# Calculated density of states near the Fermi level, net spin moment per atom and degree of spin polarisation near the Fermi level of crystals of three elements

For 10 crystals of three elements we calculated the density of states near the Fermi level, net spin moment per atom and degree of spin polarisation near the Fermi level with AM05 in VASP, and the results are in the table below. We relaxed the structures with PBE first and then ran the calculations on them. The mean atomic mass is not a calculated result. It follows directly from the formula.

| crystal | structure | DOS within 0.2 eV of the Fermi level (states/eV per atom) | mean atomic mass (u) | net moment per atom (μB) | degree of spin polarisation (%) |
|---|---|---|---|---|---|
| NiAgRu | Fmm2 | 1.6 | 89.2 | 0.338 | 18.3 |
| CrCoAs | P-62m | 1.1 | 62.0 | 1.013 | 19.4 |
| TiAl2Pt | Heusler | 0.8 | 74.2 | 0.497 | 46.1 |
| Mn3Fe3Sn2 | P-6m2 | 1.0 | 71.2 | 1.539 | 2.5 |
| V6GaSi | Pm-3 | 1.6 | 50.4 | 0.151 | 10.0 |
| SrRuO3 | I4/mcm | 0.6 | 47.3 | 0.333 | 20.1 |
| NbRuO4 | Cmmm | 0.6 | 43.0 | 0.144 | 40.5 |
| TiTaO4 | Cmmm | 0.5 | 48.8 | 0.119 | 49.4 |
| LiFeAs | P4/nmm | 0.8 | 45.9 | 0.391 | 34.9 |
| NbVC2 | P-6m2 | 0.9 | 42.0 | 0.125 | 0.1 |

The highest degree of spin polarisation near the Fermi level in the table belongs to TiTaO4 (49.4 %), the lowest degree of spin polarisation near the Fermi level to NbVC2 (0.1 %). There is a rough trend that the density of states near the Fermi level is lower where the degree of spin polarisation near the Fermi level is higher. NiAgRu and NbVC2 go the other way. Although the degree of spin polarisation near the Fermi level of NiAgRu (18.3 %) is higher than that of NbVC2 (0.1 %), the density of states near the Fermi level of NiAgRu (1.6 states/eV per atom) is higher than that of NbVC2 (0.9 states/eV per atom). If we split the table, the 3 crystals that contain oxygen average 36.7 % in degree of spin polarisation near the Fermi level, and the remaining ones 18.8 %.